The table lists the densities of states near the Fermi level of 12 crystals of space group R-3m, calculated with optB88-vdW in CP2K 2026.2. The geometries were taken from a prior relaxation with PBE. Unlike the other columns, the mean atomic mass requires no calculation beyond the formula.

```
crystal    mean atomic mass (u)  DOS within 0.2 eV of the Fermi level (states/eV per atom)
Y4MgScRu2                 78.38                                                       1.03
Y4MgScRh2                 78.84                                                       0.93
Y4MgScOs2                100.67                                                       0.83
Y4MgScIr2                101.17                                                       0.82
HfAlC2                    57.37                                                       0.54
Ta2Nb3N5                  71.07                                                       0.47
Ga2SbP                    73.05                                                       0.45
Ta4VC5                    83.48                                                       0.40
Hf2Ti2CN3                 63.34                                                       0.35
HfTaC2                    95.87                                                       0.29
HfWC2                     96.59                                                       0.28
BaHfH6                    40.23                                                       0.08
```

Extremes of density of states near the Fermi level: maximum 1.03 states/eV per atom (Y4MgScRu2), minimum 0.08 states/eV per atom (BaHfH6). The data show no systematic dependence of density of states near the Fermi level on mean atomic mass.